## Calculated substitution energy and maximum gap near the Fermi level of lanthanum-doped crystals

The 11 lanthanum-doped crystals in the table below were treated with r2SCAN in VASP 6.6.1, and their calculated substitution energy and maximum gap near the Fermi level are listed.

```
crystal,crystal structure,defect,substitution energy (eV),max. gap near the Fermi level (eV)
SrSc2O4,Cmcm,"La-doped, cell of 42 atoms",-0.275,3.20
Mg2Zn3CdO6,Cm,"La-doped, cell of 36 atoms",-0.205,1.55
YSb,zinc blende,"La-doped, cell of 32 atoms",-0.202,1.68
Y3TaO7,Cmcm,"La-doped, cell of 44 atoms",-0.159,4.09
Ba3P4,Fdd2,"La-doped, cell of 28 atoms",0.011,0.62
MgZn2O3,Pmm2,"La-doped, cell of 48 atoms",0.082,1.77
HfTiSe4,–,"La-doped, sheet, cell of 36 atoms",0.498,0.37
YCuO2,R-3m,"La-doped, cell of 28 atoms",0.548,2.94
YN,rock salt,"La-doped, cell of 54 atoms",1.365,0.60
BaF2,fluorite,"La-doped, cell of 24 atoms",1.382,6.92
ZrO2,I4_1/amd,"La-doped, cell of 54 atoms",4.094,4.13
```

The data show no consistent trend linking the substitution energy to the maximum gap near the Fermi level. Values of the maximum gap near the Fermi level range from 0.37 eV for La-doped HfTiSe4 to 6.92 eV for La-doped BaF2. With maximum gaps near the Fermi level of 4.09 eV and 4.13 eV, La-doped Y3TaO7 and La-doped ZrO2 are nearly matched, but the substitution energy of La-doped Y3TaO7 is -0.159 eV and that of La-doped ZrO2 is 4.094 eV.